This table collects calculated band gap, electron affinity and ionisation energy for 13 films that contain indium, obtained with RPBE in VASP 6.6.1. A prior relaxation with PBE provided the crystal structures for these calculations.

| crystal | crystal structure | film | band gap (eV) | electron affinity (eV) | ionisation energy (eV) |
|---|---|---|---|---|---|
| AlInO3(11-20) | R3c | 10.4 Å | 1.83 | 4.63 | 6.453 |
| YIn3O6(0001) | – | 10 Å, Y at the surface | 1.80 | 1.73 | 3.537 |
| In2O3(0001) | – | 10 Å, In at the surface | 1.43 | 4.80 | 6.227 |
| AlInAsP(11-20) | P3m1 | 10.3 Å | 1.30 | 3.83 | 5.138 |
| AlInCdO4(11-20) | R3m | 8.4 Å | 1.21 | 4.45 | 5.662 |
| Ga2InAs2P(11-20) | P3m1 | 10.3 Å | 1.02 | 3.89 | 4.916 |
| Sc4AlInN6(010) | Cmmm | 6.7 Å | 1.01 | 2.50 | 3.517 |
| InBi(110) | zinc blende | 4.8 Å | 0.77 | 3.53 | 4.306 |
| InBP2(11-20) | R3m | 7.4 Å | 0.63 | 4.26 | 4.896 |
| InAs(110) | – | 13 Å, As at the surface | 0.56 | 4.23 | 4.785 |
| In3SbAs2(110) | – | 13 Å, Sb at the surface | 0.33 | 4.11 | 4.446 |
| InN(110) | zinc blende | 14.3 Å | 0.31 | 4.70 | 5.010 |
| GaInSbAs(11-20) | R3m | 6.6 Å | 0.25 | 4.44 | 4.691 |

The ionisation energy ranges from 3.517 eV for Sc4AlInN6(010) to 6.453 eV for AlInO3(11-20). Where the ionisation energy is higher, the electron affinity is usually larger too. The tendency does not hold for AlInAsP(11-20) and GaInSbAs(11-20). With 5.138 eV against 4.691 eV, AlInAsP(11-20) leads in ionisation energy, while its electron affinity of 3.83 eV is smaller than the 4.44 eV of GaInSbAs(11-20).